# Worked example: density, band gap, volume per atom and lattice parameter b of crystals of space group P2_1

Here 6 crystals of space group P2_1 are set out with their density, band gap, volume per atom and lattice parameter b. None of these figures is measured: each was computed with PW91 in SIESTA 5.4.2.

| crystal | density (g/cm³) | band gap (eV) | volume per atom (Å³) | b (Å) |
|---|---|---|---|---|
| PdPtSiGe | 10.3 | 0.000 | 16.23 | 6.22 |
| ZrTiSiGe | 5.8 | 0.000 | 17.14 | 5.26 |
| Al2GaInSbAs3 | 4.5 | 0.497 | 26.73 | 5.98 |
| WMoO6 | 5.4 | 1.106 | 14.43 | 7.57 |
| LuNbO4 | 7.7 | 2.623 | 11.95 | 5.20 |
| LuTaO4 | 9.8 | 3.137 | 11.88 | 5.19 |

The 3 crystals that contain oxygen have a mean band gap of 2.289 eV, while the others average 0.166 eV. Crystals with a larger volume per atom tend, on the whole, to have a smaller band gap. Compare Al2GaInSbAs3 with PdPtSiGe: Al2GaInSbAs3 has the larger volume per atom, 26.73 Å³ as against 16.23 Å³, and yet its band gap (0.497 eV) is larger than that of PdPtSiGe (0.000 eV).

It is usual for band gaps from PW91 to fall below the measured values.